I ran r2SCAN+D3(BJ) calculations in VASP 6.6.1 for 8 crystals that contain nitrogen, and the table collects the resulting density and mean nearest-neighbour distance. The mean atomic mass in the table follows from the formula alone, not from any calculation.

| crystal | mean atomic mass (u) | density (g/cm³) | mean nearest-neighbour distance (Å) |
|---|---|---|---|
| ScB7N8 (Cm) | 14.54 | 2.582 | 1.47 |
| AlB2N3 (P-6m2) | 15.10 | 2.293 | 1.59 |
| GaB2N3 (P-6m2) | 22.23 | 3.382 | 1.62 |
| InB2N3 (P-6m2) | 29.74 | 4.242 | 1.77 |
| ZnSiN2 (P-6m2) | 30.37 | 4.424 | 1.80 |
| InN (wurtzite) | 64.41 | 6.902 | 2.16 |
| In2As3P4N3 (P3m1) | 51.69 | 3.065 | 2.20 |
| In2AsN (P-4m2) | 79.64 | 6.271 | 2.32 |

In2AsN has the largest mean nearest-neighbour distance here (2.32 Å), while ScB7N8 sits at the other end with 1.47 Å. I see a general tendency for the mean nearest-neighbour distance to be larger when the mean atomic mass is higher. It is a tendency, not a law. The tendency does not hold for InN compared with In2As3P4N3. Although the mean atomic mass of InN is higher (64.41 u against 51.69 u), its mean nearest-neighbour distance, 2.16 Å, is smaller than the 2.20 Å of In2As3P4N3. Here only one element changes, going down a group, and the mean nearest-neighbour distance climbs at each step: AlB2N3 1.59 Å, GaB2N3 1.62 Å, InB2N3 1.77 Å.